We calculate the density and volume per atom of 7 crystals that contain iodine with BLYP+D3(BJ), using VASP, and collect the results below. The mean atomic mass column reflects the formula of each crystal, not a computed value.

```
crystal                    mean atomic mass (u)  density (g/cm³)  volume per atom (Å³)
CsSnI3 (cubic perovskite)                126.46            4.394                  47.8
KI (CsCl type)                            83.00            3.691                  37.3
FeI2 (CdI2 type)                         103.21            5.749                  29.8
Ba2IBrF2 (P4mm)                           86.58            5.199                  27.6
CuI (zinc blende)                         95.22            5.902                  26.8
CuI (P4/nmm)                              95.22            6.338                  24.9
CuI (Cmcm)                                95.22            6.430                  24.6
```

The volume per atom and the density mostly move in opposite directions across the table. CsSnI3 and KI go the other way. CsSnI3 has the larger volume per atom, 47.8 Å³ against 37.3 Å³, and still its density is higher, 4.394 g/cm³ against 3.691 g/cm³. With a mean atomic mass of 126.46 u against 83.00 u, the atoms of CsSnI3 are heavier on average than those of KI. This makes CsSnI3 denser despite its larger volume per atom, since density is mean atomic mass over volume per atom. CuI (Cmcm) tops the table in density with 6.430 g/cm³. KI sits at the bottom with 3.691 g/cm³.